# Phonon-limited resistivity at 300 K and density for a set of crystals of two elements

The table lists the phonon-limited resistivity at 300 K and density of 6 crystals of two elements, calculated with r2SCAN in the unnamed code. The mean atomic mass follows directly from the formula.

| crystal | structure | resistivity from phonons at 300 K (μΩ cm) | mean atomic mass (u) | density (g/cm³) |
|---|---|---|---|---|
| Cu2Au | cubic Laves | 7.4 | 108.0 | 13.32 |
| WSi | WC type | 14.5 | 106.0 | 11.86 |
| Ru3Mo | P-6m2 | 17.9 | 99.8 | 11.82 |
| LaZn5 | P6/mmm | 30.7 | 77.6 | 7.22 |
| V5Ir | Cmmm | 13.5 | 74.5 | 9.34 |
| ScS | rock salt | 34.1 | 38.5 | 3.62 |

ScS has the highest phonon-limited resistivity at 300 K in the table, 34.1 μΩ cm, and Cu2Au the lowest, 7.4 μΩ cm. In most pairs of crystals, the one with the higher phonon-limited resistivity at 300 K has the lower density. Compare WSi and V5Ir: the phonon-limited resistivity at 300 K is 14.5 μΩ cm against 13.5 μΩ cm, so higher for WSi, but the density of WSi, 11.86 g/cm³, is higher than the 9.34 g/cm³ of V5Ir.